# Computed maximum instantaneous d-shell moments of crystals of space group P-3m1

We calculated the maximum instantaneous d-shell moments of 11 crystals of space group P-3m1 with PBEsol+DMFT in w2dynamics 1.1.5 on the bands of Quantum ESPRESSO 7.5. The table reports the results. The structures used here come from an earlier relaxation with PBEsol. The calculations assume a paramagnet at 600 K. No calculation enters the mean atomic mass. It is derived from the formula of each crystal.

| crystal | max. instantaneous moment of a d shell (μB) | mean atomic mass (u) |
|---|---|---|
| NiCu | 1.02 | 61 |
| Ca2NiPtO6 | 1.18 | 43 |
| Co3Ni2 | 1.61 | 59 |
| Co3Pt2 | 1.76 | 113 |
| Co3Pd2 | 1.78 | 78 |
| FeNi4Pd | 2.53 | 66 |
| FeCoSi | 2.58 | 48 |
| Mn2Fe3Co | 2.63 | 56 |
| MnFe3Co2 | 2.72 | 57 |
| Ba2TiMnSe6 | 3.24 | 85 |
| CaMn2Sb2 | 3.72 | 79 |

At 3.72 μB, the maximum instantaneous d-shell moment of CaMn2Sb2 is the largest in the table. At the other end stands NiCu, with 1.02 μB. The mean atomic mass and the maximum instantaneous d-shell moment show no clear relation in this table. A mean maximum instantaneous d-shell moment of 3.08 μB holds for the 4 crystals that contain manganese. The rest have a mean of 1.78 μB.